Calculations with r2SCAN in the unnamed plane-wave code give the density and band gap of 11 crystals that contain gallium. The table collects the results.

```
crystal             density (g/cm³)  band gap (eV)
Ga3AlN4 (R3m)                   5.4           2.62
Ga7Sb6N (R3m)                   5.5           0.00
LiGa2Rh (Heusler)               7.6           0.00
HfZn3AlGa2 (C2/c)               7.2           0.00
Mg2GaAgTe4 (I-42m)              4.7           1.73
Ga3AsP2 (Imm2)                  4.6           1.75
Al2Ga2InSb5 (R3m)               5.0           0.40
Al3GaCo4 (Im-3m)                7.1           0.00
GaAgO2 (R-3m)                   7.3           1.10
Ba3GaO5 (I4/mcm)                6.0           0.00
Ga8SbP7 (F-43m)                 4.4           1.19
```

The density and the band gap tend to move in opposite directions. Where the density is higher, the band gap is mostly smaller. Compare GaAgO2 and Ga7Sb6N. The density of GaAgO2 is higher, at 7.3 g/cm³ against 5.5 g/cm³. Yet its band gap is larger: 1.10 eV against 0.00 eV. A similar density does not imply a similar band gap. For HfZn3AlGa2 the values are 7.2 g/cm³ and 0.00 eV. For GaAgO2 they are 7.3 g/cm³ and 1.10 eV.